## A table of mean nearest-neighbour distance, formation energy and density for crystals that contain boron

We worked through 9 crystals that contain boron in GPAW, computing the mean nearest-neighbour distance, formation energy and density of each with PBEsol, and the results went into the table below.

<table>
<tr><th>crystal</th><th>structure</th><th>mean nearest-neighbour distance (Å)</th><th>formation energy (eV/atom)</th><th>density (g/cm³)</th></tr>
<tr><td>LiAgB2H8</td><td>P3m1</td><td>1.35</td><td>-0.104</td><td>2.095</td></tr>
<tr><td>KBO2</td><td>Fd-3m</td><td>1.82</td><td>-2.139</td><td>3.371</td></tr>
<tr><td>InBSF4</td><td>F-43m</td><td>1.84</td><td>-1.864</td><td>4.471</td></tr>
<tr><td>ZnSiB2C</td><td>Pmn2_1</td><td>1.84</td><td>0.429</td><td>3.414</td></tr>
<tr><td>Re3WB8</td><td>Imm2</td><td>1.94</td><td>-0.438</td><td>12.620</td></tr>
<tr><td>LiBSe2</td><td>Cm</td><td>2.08</td><td>-0.364</td><td>3.801</td></tr>
<tr><td>Al2B3As3P2</td><td>Cm</td><td>2.10</td><td>-0.104</td><td>3.882</td></tr>
<tr><td>InBAsP</td><td>Pmm2</td><td>2.20</td><td>0.123</td><td>5.141</td></tr>
<tr><td>RbBSe3</td><td>P2_1/c</td><td>2.34</td><td>-0.547</td><td>4.205</td></tr>
</table>

Put side by side, mean nearest-neighbour distance and formation energy showed no clear relation for these crystals. For formation energy, the range ran from -2.139 eV/atom for KBO2 up to 0.429 eV/atom for ZnSiB2C.